## Results for crystals of two elements: Fermi velocity, density and mean nearest-neighbour distance

Below are the Fermi velocity, density and mean nearest-neighbour distance of 18 crystals of two elements. All values come from LDA calculations run in GPAW 26.7.0.

```
crystal   structure  mean Fermi velocity (×10⁵ m/s)  density (g/cm³)  mean nearest-neighbour distance (Å)
WMo2      CdI2 type                            7.69            13.75                                2.697
AuF       rock salt                            2.75            12.39                                2.437
AlW          P4/mmm                            7.81            11.82                                2.676
NiRu      CsCl type                            4.35            11.41                                2.472
PtGe           R-3m                            3.18            10.96                                2.352
TaAl        WC type                            5.91            10.50                                2.826
NiCu         P4/mmm                            2.96             9.73                                2.439
TaTe2           R3m                            2.68             9.71                                2.754
AuSe3        P4/mmm                           11.34             8.64                                2.566
LiBi      CsCl type                           14.40             8.15                                3.058
VZn3     Cu3Au type                            3.84             8.03                                2.623
Al3Pt    Cu3Au type                            6.81             7.88                                2.740
Al3Pt         P-6m2                            7.19             7.48                                2.633
LaH       NiAs type                            3.40             6.96                                2.573
CrN       rock salt                            3.44             6.89                                1.996
ZrH2         I4/mmm                            4.61             5.91                                2.049
MoSi2      fluorite                            4.62             5.25                                2.499
Al3Co    Cu3Au type                            5.65             4.48                                2.637
```

The data give no clear connection between mean nearest-neighbour distance and density. The mean nearest-neighbour distance is almost equal for NiRu and MoSi2, at 2.472 Å and 2.499 Å. Their density differs clearly, with 11.41 g/cm³ against 5.25 g/cm³.